The table lists the degree of spin polarisation near the Fermi level, density of states near the Fermi level and maximum atomic spin moment of 9 crystals that contain ruthenium, calculated with PBE in Quantum ESPRESSO. Structural relaxation had been done separately, with PBEsol.

| crystal | structure | degree of spin polarisation (%) | DOS within 0.2 eV of the Fermi level (states/eV per atom) | max. spin moment of an atom (μB) |
|---|---|---|---|---|
| Co2RhRu | P3m1 | 11 | 1.0 | 1.8 |
| Co8NiRu | P3m1 | 49 | 0.9 | 1.8 |
| Co2Ir2Ru | I4/mmm | 21 | 1.1 | 1.7 |
| Co3Ni3Ru2 | P-4m2 | 8 | 1.5 | 1.5 |
| CoRu5 | P-6m2 | 3 | 0.9 | 1.3 |
| Ta4CoRuMo2 | R-3m | 45 | 0.5 | 1.1 |
| HfRuPb2O6 | I4/m | 96 | 0.3 | 1.0 |
| AlRuBi2O6 | R-3 | 92 | 0.4 | 0.6 |
| ZrRu2N3 | I4/mmm | 8 | 0.5 | 0.4 |

Taken as a group, the 6 crystals that contain cobalt averaged 1.5 μB in maximum atomic spin moment, the remaining ones 0.7 μB. Crystals with a larger maximum atomic spin moment mostly had a higher density of states near the Fermi level as well. One exception was Co8NiRu: its maximum atomic spin moment was larger than that of Co3Ni3Ru2 (1.8 μB against 1.5 μB), yet its density of states near the Fermi level was lower (0.9 states/eV per atom against 1.5 states/eV per atom).